## Computed maximum atomic spin moment and maximum gap near the Fermi level for a set of point defects in crystals that contain zinc

For 9 point defects in crystals that contain zinc, the maximum atomic spin moment and maximum gap near the Fermi level were calculated with r2SCAN in VASP, and the table gathers the results. These calculations start from structures that had already been relaxed with PBEsol.

| crystal | crystal structure | defect | max. spin moment of an atom (μB) | max. gap near the Fermi level (eV) |
|---|---|---|---|---|
| ZnCdO2 | P3m1 | Cd vacancy, cell of 35 atoms | 0.328 | 0.5 |
| ZnSiN2 | R3m | N vacancy (next to 3 Si and 1 Zn), −1.2% biaxial strain in the (0001) plane, cell of 27 atoms | 0.110 | 0.5 |
| MgZnCd2O4 | Pm | Cd vacancy (site 2 of 2), cell of 31 atoms | 0.286 | 1.1 |
| MgZnCd2S4 | P3m1 | Fe-doped, cell of 32 atoms | 3.444 | 1.2 |
| ZnCr2O4 | spinel | Zn vacancy, cell of 27 atoms | 2.754 | 1.6 |
| ZnO | I4/mmm | Zn vacancy, −0.8% biaxial strain in the (001) plane, cell of 31 atoms | 0.128 | 1.6 |
| MgZn3O4 | Amm2 | Zn vacancy (site 1 of 2), cell of 31 atoms | 0.337 | 1.6 |
| MgZnO2 | P3m1 | Zn vacancy (site 1 of 3), cell of 35 atoms | 0.345 | 2.2 |
| ZnWO4 | F-43m | 25% V | 0.227 | 4.2 |

No other crystal in the table reaches the maximum atomic spin moment of Fe-doped MgZnCd2S4, 3.444 μB, and none falls below that of the N vacancy in ZnSiN2, 0.110 μB. Set against each other, the maximum atomic spin moments and maximum gaps near the Fermi level of these crystals scatter without a clear pattern.